Using VASP 6.6.1 with rev-vdW-DF2, outward shift of the neighbours and density of states near the Fermi level were computed for 12 point defects in crystals that contain titanium, and these values make up the table below.

| crystal | crystal structure | defect | mean outward shift of neighbours (Å) | DOS within 0.4 eV of the Fermi level (states/eV per atom) |
|---|---|---|---|---|
| Ti2SeSO | P-6m2 | S vacancy (6-fold site), cell of 29 atoms | 0.05 | 0.73 |
| TiMoTe4 | P-6m2 | Te-on-Mo antisite, cell of 24 atoms | 0.31 | 0.66 |
| TiTe2 | CdI2 type | Ti vacancy, cell of 26 atoms | -0.05 | 0.54 |
| TiSnTe2Se2 | Pm | Se vacancy (next to 2 Sn and 1 Ti), cell of 23 atoms | -0.04 | 0.52 |
| TiWSe2S2 | P-6m2 | S-on-W antisite, cell of 24 atoms | 0.07 | 0.51 |
| TiMoSeS3 | P3m1 | Mo-on-Se antisite (next to 3 Mo), cell of 36 atoms | -0.23 | 0.47 |
| Hf2TiSe6 | C2/m | Se vacancy (next to 1 Hf and 2 Ti), cell of 26 atoms | 0.35 | 0.40 |
| TiSn2Se6 | C2/m | Sn vacancy, cell of 26 atoms | -0.01 | 0.37 |
| TiMo3S8 | P-6m2 | Mo vacancy (site 1 of 2), cell of 35 atoms | 0.06 | 0.37 |
| TiPtSe2S2 | P-3m1 | Pt-on-Ti antisite, cell of 24 atoms | -0.02 | 0.36 |
| TiMoS4 | P-6m2 | Mo-on-Ti antisite, cell of 24 atoms | -0.01 | 0.34 |
| Ti2SnS6 | P-31m | Ti vacancy, cell of 26 atoms | -0.01 | 0.20 |

The outward shift of the neighbours ranges from -0.23 Å for the Mo-on-Se antisite in TiMoSeS3 up to 0.35 Å for the Se vacancy in Hf2TiSe6. Plotted against each other, density of states near the Fermi level and outward shift of the neighbours would show no clear trend in this table.